Listed below are the calculated bulk modulus and volume per atom of 6 crystals that contain iron. The calculations were done with PBEsol in Quantum ESPRESSO.

\begin{tabular}{lrr}
\hline
crystal & bulk modulus (GPa) & volume per atom (Å³) \\
\hline
CrFe (CsCl type) & 254.0 & 10.849 \\
FeP2 (Pnnm) & 201.2 & 12.281 \\
Fe3Pd (Cu3Au type) & 193.5 & 12.385 \\
FeSeS (Pmn2\_1) & 151.6 & 14.404 \\
FeTe2 (Pnnm) & 112.0 & 20.630 \\
SrCaFe4As4 (Cmmm) & 90.8 & 16.462 \\
\hline
\end{tabular}

- The largest volume per atom in the table belongs to FeTe2, with 20.630 Å³, and the smallest volume per atom to CrFe, with 10.849 Å³.
- In most cases, a higher bulk modulus goes together with a smaller volume per atom.
- FeTe2 is an exception to this trend: its bulk modulus is higher than that of SrCaFe4As4 (112.0 GPa against 90.8 GPa), yet its volume per atom is larger (20.630 Å³ against 16.462 Å³).